Each of the 9 point defects in crystals that contain iron in the table has been treated with PET-OMat-S in UPET, and the change in volume per atom and distance to the site's neighbours given there are the results of these calculations.

```
crystal   crystal structure                      defect  change in volume (%)  mean distance to neighbours (Å)
FeCoNiPt               Pmmm                      25% Zn                   1.6                           2.6447
Fe3Re              P6_3/mmc  Cr-doped, cell of 24 atoms                  -1.2                           2.5075
Fe4PdPt3               Cmmm                    8.33% Ni                  -1.1                           2.6486
TaFe2              P6_3/mmc  Mn-doped, cell of 36 atoms                  -0.8                           2.7891
LaFe4P12               Im-3                      25% Mn                   1.5                           2.3044
BiFeO3                  R3c  Te-doped, cell of 40 atoms                   3.2                           2.1797
FeNi6                  R-3m                    16.7% Mn                  -1.3                           2.4655
FeSe              NiAs type                    12.5% As                  -1.5                           2.5107
MgFeB4               P6/mmm  In-doped, cell of 24 atoms                   2.4                           2.5493
```

Across these crystals, distance to the site's neighbours and change in volume per atom appear to vary independently of one another. No crystal in the table exceeds Te-doped BiFeO3 in change in volume per atom (3.2 %), and none falls below FeSe with 12.5% As (-1.5 %).